**Properties of crystals of three elements: effective electron mass, mean nearest-neighbour distance, band gap and density**

This table contains effective electron mass, mean nearest-neighbour distance, band gap and density of 13 crystals of three elements, computed at the PBE level with CP2K.

```
crystal                     electron mass (mₑ)  mean nearest-neighbour distance (Å)  band gap (eV)  density (g/cm³)
Sn2PbC3 (P3m1)                            0.04                               2.2283           0.38             7.53
ScAlBi2 (R3m)                             0.05                               2.8304           0.37             5.59
Al4InSb5 (R3m)                            0.05                               2.7143           0.64             4.37
RbPbBr3 (cubic perovskite)                0.21                               3.2442           1.63             4.11
Sr2SbCl (P3m1)                            0.28                               3.0867           1.28             3.38
BiSbO4 (Cmmm)                             0.37                               2.1071           0.45             7.16
Al2SbAs (Pmn2_1)                          0.41                               2.5362           0.99             3.88
CaMg3H8 (Immm)                            0.45                               1.9635           2.12             1.49
SrPbF4 (R-3m)                             0.60                               2.5614           4.56             5.82
WPbO4 (I4_1/a)                            0.96                               1.9372           3.45             8.05
Si2CO6 (C222)                             1.05                               1.4919           6.74             2.58
ScAuO3 (C2/c)                             1.22                               2.0372           1.02             7.21
TiCO4 (F-43m)                             2.58                               1.4565           3.41             2.06
```

Where the mean nearest-neighbour distance is larger, the effective electron mass is usually smaller. An exception is seen for Sr2SbCl and Sn2PbC3: Sr2SbCl has the larger mean nearest-neighbour distance of the two (3.0867 Å against 2.2283 Å), yet its effective electron mass is larger (0.28 mₑ against 0.04 mₑ).

A further exception is given by SrPbF4 and BiSbO4: the mean nearest-neighbour distance of SrPbF4 is larger (2.5614 Å against 2.1071 Å), yet its effective electron mass is larger (0.60 mₑ against 0.37 mₑ). At the top of the range in effective electron mass stands TiCO4 with 2.58 mₑ. At the bottom stands Sn2PbC3 with 0.04 mₑ. The mean effective electron mass is 1.24 mₑ for the 5 crystals that contain oxygen and 0.26 mₑ for all others.